### Table of effective electron mass, formation energy and minimum direct gap for crystals that contain silicon

The table lists the effective electron mass, formation energy and minimum direct gap of 6 crystals that contain silicon, calculated with PBE+D4 in CP2K. The column of mean atomic mass is obtained directly from the composition.

\begin{tabular}{lrrrr}
\hline
crystal & mean atomic mass (u) & electron mass (mₑ) & formation energy (eV/atom) & minimum direct gap (eV) \\
\hline
Ga2SiO5 (Pnma) & 31 & 0.35 & -2.1889 & 3.3 \\
SiO2 (rutile) & 20 & 0.45 & -2.6798 & 5.1 \\
Li2CdSiSe4 (I-4) & 59 & 0.26 & -0.7902 & 2.4 \\
Al2SiO5 (Pnma) & 20 & 0.43 & -2.9511 & 5.3 \\
ZnSiN2 (R3m) & 30 & 0.27 & -0.6338 & 0.9 \\
In2SiO5 (Pnma) & 42 & 0.30 & -1.9860 & 2.1 \\
\hline
\end{tabular}

SiO2 has the largest effective electron mass in the table, 0.45 mₑ. The smallest is that of Li2CdSiSe4, 0.26 mₑ. Crystals with a higher formation energy tend to have a smaller effective electron mass. A deviation: SiO2 has formation energy −2.6798 eV/atom and effective electron mass 0.45 mₑ, while Al2SiO5 has formation energy −2.9511 eV/atom and effective electron mass 0.43 mₑ. Although the formation energy of SiO2 is higher, its effective electron mass is larger. Values of effective electron mass along a group: Al2SiO5 0.43 mₑ, Ga2SiO5 0.35 mₑ, In2SiO5 0.30 mₑ. Each step down the group reduces the effective electron mass.